Calculated volume per atom, shear modulus and bulk modulus of crystals with the spinel structure

Calculations with PBEsol in the unnamed code supply the volume per atom, shear modulus and bulk modulus of the 12 crystals with the spinel structure shown below.

\begin{tabular}{lrrr}
\hline
crystal & volume per atom (Å³) & shear modulus (GPa) & bulk modulus (GPa) \\
\hline
Cr2CdSe4 & 21.7 & 25.62 & 76 \\
ZnIn2S4 & 21.2 & 30.50 & 77 \\
Ga2CuO4 & 10.3 & 45.92 & 184 \\
MgRh2O4 & 11.1 & 50.31 & 184 \\
Al2CuO4 & 9.4 & 50.33 & 199 \\
Cr2CdO4 & 11.3 & 54.54 & 184 \\
MgTi2O4 & 10.7 & 57.16 & 184 \\
ZnIn2O4 & 12.7 & 60.27 & 150 \\
MnGa2O4 & 10.7 & 63.25 & 180 \\
Sc2ZnO4 & 11.7 & 76.96 & 162 \\
ZnGa2O4 & 10.4 & 81.96 & 187 \\
ZnAl2O4 & 9.5 & 103.72 & 202 \\
\hline
\end{tabular}

At the upper end of the range in volume per atom stands Cr2CdSe4, with 21.7 Å³. At the lower end stands Al2CuO4, with 9.4 Å³. In general, a higher bulk modulus is accompanied by a smaller volume per atom, though the relation is not strict. An exception is found in Cr2CdO4 and MnGa2O4. The bulk modulus of Cr2CdO4 is higher (184 GPa against 180 GPa), but its volume per atom, at 11.3 Å³, is larger than that of MnGa2O4, at 10.7 Å³. In the series ZnAl2O4 9.5 Å³, ZnGa2O4 10.4 Å³, ZnIn2O4 12.7 Å³, only one element changes, descending one group of the periodic table, and the volume per atom increases at each step.